Calculated values of band gap and effective electron mass across crystals that contain mercury

This data set lists the band gap and effective electron mass of 10 crystals that contain mercury, all calculated with r2SCAN+rVV10 in VASP. The calculations start from crystal structures that had previously been relaxed with r2SCAN.

```json
[
  {"crystal": "ZnHgSnTe3", "structure": "Cm", "band gap (eV)": 0.82, "electron mass (mₑ)": 0.37},
  {"crystal": "MgHg2Te3", "structure": "I-4m2", "band gap (eV)": 0.45, "electron mass (mₑ)": 0.05},
  {"crystal": "Rb4ZnHgCl8", "structure": "Pm", "band gap (eV)": 3.49, "electron mass (mₑ)": 0.86},
  {"crystal": "ZnCd2HgSe4", "structure": "P3m1", "band gap (eV)": 0.50, "electron mass (mₑ)": 0.06},
  {"crystal": "ZnCd2HgS4", "structure": "P3m1", "band gap (eV)": 1.01, "electron mass (mₑ)": 0.13},
  {"crystal": "K4ZnHgCl8", "structure": "Pm", "band gap (eV)": 3.51, "electron mass (mₑ)": 0.85},
  {"crystal": "ZnCdHgTe3", "structure": "Cm", "band gap (eV)": 0.65, "electron mass (mₑ)": 0.06},
  {"crystal": "ZnCd2HgTe4", "structure": "P3m1", "band gap (eV)": 0.63, "electron mass (mₑ)": 0.06},
  {"crystal": "KHgS", "structure": "C2/m", "band gap (eV)": 1.22, "electron mass (mₑ)": 0.36},
  {"crystal": "Cs4ZnHgCl8", "structure": "Pm", "band gap (eV)": 3.50, "electron mass (mₑ)": 0.87}
]
```

The band gap ranges from 0.45 eV for MgHg2Te3 up to 3.51 eV for K4ZnHgCl8. In general, the effective electron mass follows the band gap: where the band gap is larger, the effective electron mass is usually larger too. An example that runs the other way is ZnCd2HgS4, whose band gap of 1.01 eV is larger than the 0.82 eV of ZnHgSnTe3, while its effective electron mass, 0.13 mₑ, is smaller than the 0.37 mₑ found for ZnHgSnTe3. In the series ZnCd2HgS4 1.01 eV, ZnCd2HgSe4 0.50 eV, ZnCd2HgTe4 0.63 eV, where only one element changes as it moves down its group, the band gap does not change in one direction throughout.